## Calculated values: formation energy, Fermi velocity, mean nearest-neighbour distance and density of states near the Fermi level of crystals that contain selenium

In the following table, 6 crystals that contain selenium are compared by their formation energy, Fermi velocity, mean nearest-neighbour distance and density of states near the Fermi level, as calculated with r2SCAN+D4 in VASP.

\begin{tabular}{lrrrrr}
\hline
crystal & structure & formation energy (eV/atom) & mean Fermi velocity (×10⁵ m/s) & mean nearest-neighbour distance (Å) & DOS within 0.2 eV of the Fermi level (states/eV per atom) \\
\hline
LuSe & rock salt & -1.8410 & 9.2 & 2.789 & 0.4 \\
TlAgSe2 & I-4m2 & -0.0277 & 5.3 & 2.735 & 0.6 \\
TlAuSe2 & I-4m2 & -0.0117 & 4.1 & 2.707 & 0.7 \\
InSe & zinc blende & -0.3264 & 4.9 & 2.810 & 0.6 \\
InSe & NiAs type & -0.5213 & 8.1 & 2.933 & 0.3 \\
CsSeN & Amm2 & 0.1628 & 3.3 & 2.173 & 0.9 \\
\hline
\end{tabular}

At 2.933 Å, InSe (NiAs type) has the largest mean nearest-neighbour distance in the table, and CsSeN, at 2.173 Å, has the smallest. Crystals with a higher density of states near the Fermi level generally have a smaller mean nearest-neighbour distance. Against this tendency, the mean nearest-neighbour distance of InSe (zinc blende) is larger than that of LuSe, 2.810 Å as opposed to 2.789 Å, even though InSe (zinc blende) has the higher density of states near the Fermi level of the two (0.6 states/eV per atom as opposed to 0.4 states/eV per atom).